### Films that contain oxygen and their ionisation energy, band gap and electron affinity

For 11 films that contain oxygen, we calculated the ionisation energy, band gap and electron affinity with LAK, running VASP 6.6.1. Here is what came out. For the geometry, we relied on structures relaxed earlier with r2SCAN.

\begin{tabular}{lrrrrr}
\hline
crystal & crystal structure & film & ionisation energy (eV) & band gap (eV) & electron affinity (eV) \\
\hline
SnO2(001) & Pbcn & 13.1 Å & 7.58 & 1.18 & 6.40 \\
AlAgO2(010) & Pna2\_1 & 10.3 Å & 6.08 & 1.25 & 4.83 \\
In2O3(0001) & R-3c & 4.9 Å & 5.75 & 1.69 & 4.06 \\
TiO2(110) & I4\_1/amd & 4.0 Å & 6.37 & 2.36 & 4.01 \\
Ta2O5(010) & Cmmm & 6.6 Å & 5.91 & 2.62 & 3.29 \\
Al4GeO8(001) & C2/m & 15.2 Å & 6.90 & 2.94 & 3.97 \\
BaO2(001) & I4/mmm & 10.1 Å & 4.70 & 2.98 & 1.72 \\
Nb2O5(110) & C2/m & 3.7 Å & 7.09 & 3.01 & 4.08 \\
GeO2(100) & rutile & 11.1 Å & 8.89 & 3.07 & 5.82 \\
HfSnO4(110) & I4\_1md & 9.6 Å & 8.24 & 3.08 & 5.16 \\
SiO2(0001) & P3\_221 & 9.1 Å & 8.72 & 4.39 & 4.33 \\
\hline
\end{tabular}

Of the crystals in the table, SnO2(001) has the largest electron affinity, at 6.40 eV, and BaO2(001) the smallest, at 1.72 eV. On the whole, the ionisation energy follows the electron affinity upward, although some crystals may not fit the trend. SnO2(001) and SiO2(0001) go against this. The electron affinity of SnO2(001) is larger (6.40 eV versus 4.33 eV), but its ionisation energy, 7.58 eV, is lower than the 8.72 eV of SiO2(0001).